### Table: density, mean nearest-neighbour distance and band gap for crystals of space group P-1

Here are the calculated density, mean nearest-neighbour distance and band gap for 7 crystals of space group P-1, obtained with r2SCAN+D3(BJ) in VASP.

```json
[
  {"crystal": "PCl2", "density (g/cm³)": 2.08, "mean nearest-neighbour distance (Å)": 2.056, "band gap (eV)": 2.608},
  {"crystal": "MnS2", "density (g/cm³)": 4.13, "mean nearest-neighbour distance (Å)": 2.203, "band gap (eV)": 0.340},
  {"crystal": "ZrHfS4", "density (g/cm³)": 4.91, "mean nearest-neighbour distance (Å)": 2.538, "band gap (eV)": 1.231},
  {"crystal": "H2C6S2I2O", "density (g/cm³)": 3.12, "mean nearest-neighbour distance (Å)": 1.427, "band gap (eV)": 0.000},
  {"crystal": "AuO2F6", "density (g/cm³)": 5.05, "mean nearest-neighbour distance (Å)": 1.751, "band gap (eV)": 0.000},
  {"crystal": "Te2H3C4NO", "density (g/cm³)": 3.54, "mean nearest-neighbour distance (Å)": 1.368, "band gap (eV)": 0.000},
  {"crystal": "InTe", "density (g/cm³)": 6.20, "mean nearest-neighbour distance (Å)": 2.857, "band gap (eV)": 0.401}
]
```

Crystals with a larger band gap mostly have a larger mean nearest-neighbour distance as well, though not without exceptions. PCl2 and InTe go against this. The band gap of PCl2 is larger (2.608 eV against 0.401 eV), but its mean nearest-neighbour distance is smaller (2.056 Å against 2.857 Å). Of the crystals, 3 contain oxygen. Their mean band gap is 0.000 eV, that of the others 1.145 eV.